Point defects in crystals that contain oxygen: gap between filled and empty levels, distance to the site's neighbours and change in volume per atom

The table lists the gap between filled and empty levels, distance to the site's neighbours and change in volume per atom of 6 point defects in crystals that contain oxygen, all calculated with PBEsol in VASP.

```json
[
  {"crystal": "GaInO3", "crystal structure": "P6_3/mmc", "defect": "16.7% Ge", "gap between filled and empty levels (eV)": 0.000, "mean distance to neighbours (Å)": 1.97, "change in volume (%)": -1.10},
  {"crystal": "HfO2", "crystal structure": "P2_1/c", "defect": "Nb-doped, cell of 24 atoms", "gap between filled and empty levels (eV)": 0.085, "mean distance to neighbours (Å)": 2.11, "change in volume (%)": -0.33},
  {"crystal": "LaTiNO2", "crystal structure": "I2_12_12_1", "defect": "Y-doped, cell of 30 atoms", "gap between filled and empty levels (eV)": 1.447, "mean distance to neighbours (Å)": 2.35, "change in volume (%)": -0.87},
  {"crystal": "AlInO3", "crystal structure": "R32", "defect": "Mo-doped, cell of 40 atoms", "gap between filled and empty levels (eV)": 0.120, "mean distance to neighbours (Å)": 2.12, "change in volume (%)": -0.63},
  {"crystal": "HfTiO4", "crystal structure": "Pmc2_1", "defect": "Zr-doped, cell of 24 atoms", "gap between filled and empty levels (eV)": 2.741, "mean distance to neighbours (Å)": 2.02, "change in volume (%)": 0.39},
  {"crystal": "In2CdO4", "crystal structure": "spinel", "defect": "Ga-doped, cell of 28 atoms", "gap between filled and empty levels (eV)": 0.000, "mean distance to neighbours (Å)": 1.95, "change in volume (%)": -1.61}
]
```

The 3 crystals that contain indium have a mean gap between filled and empty levels of 0.040 eV. For the others it is 1.424 eV. A larger gap between filled and empty levels usually comes with a larger change in volume per atom here, with some exceptions. Take Y-doped LaTiNO2 and Nb-doped HfO2: the gap between filled and empty levels is larger for Y-doped LaTiNO2 (1.447 eV against 0.085 eV), but the change in volume per atom is smaller (−0.87 % against −0.33 %).